Formation energy, band gap and mean nearest-neighbour distance of crystals that contain sodium

The 9 crystals that contain sodium in the table below were treated with PBEsol in VASP, and their calculated formation energy, band gap and mean nearest-neighbour distance are listed.

| crystal | structure | formation energy (eV/atom) | band gap (eV) | mean nearest-neighbour distance (Å) |
|---|---|---|---|---|
| Na6BiP | P-3m1 | -0.33 | 0.00 | 2.97 |
| NaLiTe2 | P6_3/mmc | -0.65 | 0.00 | 2.95 |
| Na5Mg | P-62m | 0.06 | 0.00 | 3.50 |
| Na3InSe2 | Pmmm | -0.57 | 0.00 | 2.76 |
| NaVS3 | R3c | -0.75 | 0.29 | 2.27 |
| NaZnHI2 | Pmmm | -0.58 | 0.42 | 2.56 |
| Na2HgSiTeSe3 | Cm | -0.57 | 0.45 | 2.51 |
| K3Na5S4 | P-43m | -1.02 | 2.33 | 2.93 |
| Na2HF | P4/mmm | -1.46 | 3.43 | 2.34 |

Values of the formation energy range from -1.46 eV/atom for Na2HF to 0.06 eV/atom for Na5Mg. In general, the formation energy tends to be lower where the band gap is larger. The comparison of Na2HgSiTeSe3 with NaLiTe2 runs counter to this trend. Although Na2HgSiTeSe3 has the larger band gap of the two (0.45 eV against 0.00 eV), its formation energy is higher (-0.57 eV/atom against -0.65 eV/atom).

Band gaps calculated with PBEsol are usually smaller than measured ones.